# Films with (11-20) faces: minimum direct gap and mean nearest-neighbour distance

The table lists the minimum direct gap and mean nearest-neighbour distance of 14 films with (11-20) faces, calculated with PBEsol+D3(BJ) in SIESTA.

```
crystal          crystal structure   film  minimum direct gap (eV)  mean nearest-neighbour distance (Å)
AlInP2(11-20)                  R3m  4.0 Å                     2.08                                2.370
RbLaF4(11-20)                 R-3m  4.2 Å                     6.41                                2.354
MgHgS2(11-20)                  R3m  6.1 Å                     1.97                                2.435
In2S3(11-20)                  R-3c  6.6 Å                     0.78                                2.516
Sr2IN(11-20)                  R-3m  7.9 Å                     1.32                                2.636
ZnCdSe2(11-20)                 R3m  4.1 Å                     2.36                                2.448
MgZnO2(11-20)                 P3m1  9.8 Å                     2.20                                1.933
KBiS2(11-20)                  R-3m  6.2 Å                     0.79                                2.845
LaAgF4(11-20)                 R-3m  6.2 Å                     2.88                                2.332
Zn3Cd2S5(11-20)                R3m  3.9 Å                     2.88                                2.309
CdS(11-20)                wurtzite  4.1 Å                     2.61                                2.455
CdZnS2(11-20)                 P3m1  3.9 Å                     2.96                                2.323
Cd2HgS3(11-20)                P3m1  6.2 Å                     1.64                                2.479
Zn2AsBr(11-20)                 R3m  8.1 Å                     1.36                                2.405
```

On the whole, the mean nearest-neighbour distance is smaller where the minimum direct gap is larger. The tendency does not hold for RbLaF4(11-20) and MgZnO2(11-20): RbLaF4(11-20) has the larger minimum direct gap, 6.41 eV against 2.20 eV, but a larger mean nearest-neighbour distance, 2.354 Å against 1.933 Å. Compare CdS(11-20) and AlInP2(11-20) as well. The minimum direct gap of CdS(11-20) (2.61 eV) is larger than that of AlInP2(11-20) (2.08 eV), while the mean nearest-neighbour distance of CdS(11-20) is larger, with 2.455 Å against 2.370 Å. Looking at the mean nearest-neighbour distance column, the largest value belongs to KBiS2(11-20) (2.845 Å) and the smallest to MgZnO2(11-20) (1.933 Å).